The maximum atomic spin moment, lattice parameter a and elastic constant C11 in this table came from PBE calculations run in VASP, one for each of the 9 crystals of space group Fm-3m that contain fluorine.

| crystal | max. spin moment of an atom (μB) | a (Å) | C11 (GPa) |
|---|---|---|---|
| TiNiF6 | 1.7 | 7.781 | 208.50 |
| ZrNiF6 | 1.7 | 8.073 | 197.56 |
| HfNiF6 | 1.7 | 8.034 | 201.29 |
| ZrVF6 | 2.6 | 8.192 | 209.76 |
| K2NaCrF6 | 2.8 | 8.402 | 86.91 |
| Rb2NaCrF6 | 2.8 | 8.562 | 70.26 |
| Rb2KCrF6 | 2.8 | 8.969 | 77.72 |
| Cs2NaCrF6 | 2.8 | 8.832 | 50.75 |
| Rb2CrAgF6 | 2.8 | 8.762 | 67.28 |

For elastic constant C11, the range ran from 50.75 GPa for Cs2NaCrF6 up to 209.76 GPa for ZrVF6. As a tendency rather than a strict rule, the crystals with the larger lattice parameters a had the lower elastic constants C11. Take ZrVF6 and HfNiF6. ZrVF6 had a larger lattice parameter a (8.192 Å vs. 8.034 Å) but a higher elastic constant C11 (209.76 GPa vs. 201.29 GPa), which went against the trend. In the series K2NaCrF6 86.91 GPa, Rb2NaCrF6 70.26 GPa, Cs2NaCrF6 50.75 GPa, where only one element changed down a group, the elastic constant C11 went down each time. When we split the table, the 5 crystals that contain chromium averaged an elastic constant C11 of 70.58 GPa and the rest one of 204.28 GPa.